Each row is one of 10 crystals that contain lead. The columns give the volume per atom and formation energy. These were calculated in the unnamed plane-wave code with PBE. Some of these crystals exist only on paper. Calculations of this kind do not show which ones can be made.

```
crystal             volume per atom (Å³)  formation energy (eV/atom)
PbBi (R-3m)                         32.1                        0.05
Si3Sn2Pb3 (P3m1)                    32.1                        0.38
SnPb4Te2Se3 (R3m)                   31.7                       -0.47
HgPbS2 (P-4m2)                      31.5                       -0.23
Ge3Pb3Te5S (Pmmm)                   30.6                       -0.15
LaNi2SiPb (I4mm)                    19.5                       -0.48
SnPbBi2O6 (P4/mmm)                  16.6                       -0.81
BaSrSnPbO6 (Pmm2)                   15.2                       -1.87
Ba2TiPbO6 (Amm2)                    15.1                       -2.37
TiRuPb2O6 (Fm-3m)                   12.5                       -1.61
```

The largest value of the formation energy is 0.38 eV/atom, for Si3Sn2Pb3. The smallest is -2.37 eV/atom, for Ba2TiPbO6. Crystals with a higher formation energy mostly have a larger volume per atom.

One exception is Ge3Pb3Te5S. It has a higher formation energy than SnPb4Te2Se3 (-0.15 eV/atom against -0.47 eV/atom), but a smaller volume per atom (30.6 Å³ against 31.7 Å³). The 4 crystals that contain oxygen have a mean formation energy of -1.67 eV/atom. The others have a mean of -0.15 eV/atom.